Results: density of states near the Fermi level, distance to the site's neighbours and change in volume per atom of point defects in crystals that contain nitrogen

For 14 point defects in crystals that contain nitrogen, the density of states near the Fermi level, distance to the site's neighbours and change in volume per atom were computed with r2SCAN using the unnamed code, and the results are collected in the following table.

```
crystal     crystal structure                                                               defect  DOS within 0.4 eV of the Fermi level (states/eV per atom)  mean distance to neighbours (Å)  change in volume (%)
Ti2AlN               P6_3/mmc                                           Ga-doped, cell of 32 atoms                                                      0.425                             2.89                −0.155
ZrHf2CN2                 P3m1                                           Bi-doped, cell of 24 atoms                                                      0.247                             2.45                 3.328
VRuN                    I-4m2                                           Se-doped, cell of 30 atoms                                                      0.734                             2.39                 4.850
Ga5AsP2N2                 R3m                                           Si-doped, cell of 30 atoms                                                      0.109                             2.38                 3.556
Zr2CN                    R-3m                                            B-doped, cell of 32 atoms                                                      0.254                             2.35                 0.789
TiN                    I4/mmm  S-doped, +0.75% biaxial strain in the (001) plane, cell of 32 atoms                                                      0.404                             2.31                 1.824
TaMoCN                   P3m1                                                                25% O                                                      0.367                             2.30                 0.762
NbN                   WC type                                                             12.5% Zn                                                      0.395                             2.27                −0.594
HfN                 rock salt                                           Ru-doped, cell of 32 atoms                                                      0.336                             2.25                −0.740
TaNbN2                  P-6m2                                           Hf-doped, cell of 36 atoms                                                      0.208                             2.24                 0.459
TiNb3N4                  Imm2                                                                 5% C                                                      0.402                             2.21                 0.327
NbMoN2                   Pmm2                                            W-doped, cell of 32 atoms                                                      0.405                             2.17                −0.389
Hf2Ti4C3N3                 Cm                                                             12.5% Fe                                                      0.279                             2.16                −1.219
ZrMoN2                  P-6m2                                                              8.33% W                                                      0.395                             2.10                −0.024
```

Of the crystals listed, Se-doped VRuN has the highest density of states near the Fermi level, 0.734 states/eV per atom, and Si-doped Ga5AsP2N2 has the lowest density of states near the Fermi level, 0.109 states/eV per atom. For the crystals listed here, the change in volume per atom and the density of states near the Fermi level appear to be unrelated.